Volume per atom and density for a set of crystals that contain sulfur

The following values of volume per atom and density were computed for 11 crystals that contain sulfur. All calculations were performed with PBE+D3 in SIESTA 5.4.2.

```
crystal	volume per atom (Å³)	density (g/cm³)
BiSBr (Pnma)	27.809	6.39
ZnHg4S5 (R3m)	24.694	6.91
Cu2SnS3 (Cc)	20.210	4.68
Zn3In2S6 (P3m1)	21.430	4.35
CdSO4 (Pmn2_1)	12.533	4.60
Mg2HgS3 (P6_3mc)	23.610	4.05
Hg4TeSeS2 (P3m1)	29.590	7.53
BeS (zinc blende)	14.118	2.42
LaBiS2O (P4/nmm)	23.024	6.17
In3Sb3Te2SeS6 (Cm)	26.230	5.22
Bi2Sb2Te4SeS (Cm)	31.816	6.70
```

The volume per atom and the density are seen to rise together in most cases, so that crystals with a larger volume per atom tend to show a higher density. An exception to this is found in Mg2HgS3 and Cu2SnS3. The volume per atom of Mg2HgS3 is larger (23.610 Å³ against 20.210 Å³), yet its density is lower, at 4.05 g/cm³ compared with 4.68 g/cm³. The relation used is that density is the mean atomic mass divided by the volume per atom, with the mass in u, the volume in Å³, and a factor of 1.6605 to obtain g/cm³.